## Maximum gap near the Fermi level, outward shift of the neighbours, defect formation energy and maximum shift of a host atom, calculated for silicon vacancies

The table lists the maximum gap near the Fermi level, outward shift of the neighbours, defect formation energy and maximum shift of a host atom of 8 silicon vacancies, calculated with r2SCAN in VASP 6.6.1.

| crystal | crystal structure | defect | max. gap near the Fermi level (eV) | mean outward shift of neighbours (Å) | defect formation energy (eV) | max. shift of a host atom (Å) |
|---|---|---|---|---|---|---|
| Si5GeN8 | Cc | Si vacancy (site 3 of 5), cell of 27 atoms | 3.110 | 0.36 | 11.77 | 0.8 |
| Si3Ge3N8 | Pm | Si vacancy (site 1 of 3), cell of 27 atoms | 2.226 | 0.38 | 10.90 | 0.8 |
| BeSiN2 | I-42d | Si vacancy, cell of 31 atoms | 3.663 | 0.63 | 9.67 | 0.7 |
| Si7SnC8 | Cm | Si vacancy (site 5 of 7), cell of 31 atoms | 1.241 | 0.27 | 7.39 | 0.3 |
| SiO2 | I-42d | Si vacancy, cell of 23 atoms | 4.050 | 0.10 | 7.30 | 0.2 |
| SiC | P6_3mc | Si vacancy (site 3 of 3), cell of 47 atoms | 0.769 | 0.26 | 7.29 | 0.3 |
| Zr3Si3N8 | R3 | Si vacancy, cell of 27 atoms | 1.203 | 0.47 | 6.92 | 0.9 |
| Si4Ge5Sn | Imm2 | Si vacancy (site 3 of 4), cell of 29 atoms | 0.212 | −0.17 | 3.06 | 0.2 |

Where the maximum shift of a host atom is larger, the outward shift of the neighbours is mostly larger too. For the Si vacancy in Si5GeN8 and the Si vacancy in BeSiN2 the order is different: the Si vacancy in Si5GeN8 has the larger maximum shift of a host atom (0.8 Å versus 0.7 Å), while its outward shift of the neighbours (0.36 Å) is smaller than that of the Si vacancy in BeSiN2 (0.63 Å).

Defect energies are for neutral defects, with atoms exchanged with the pure elements.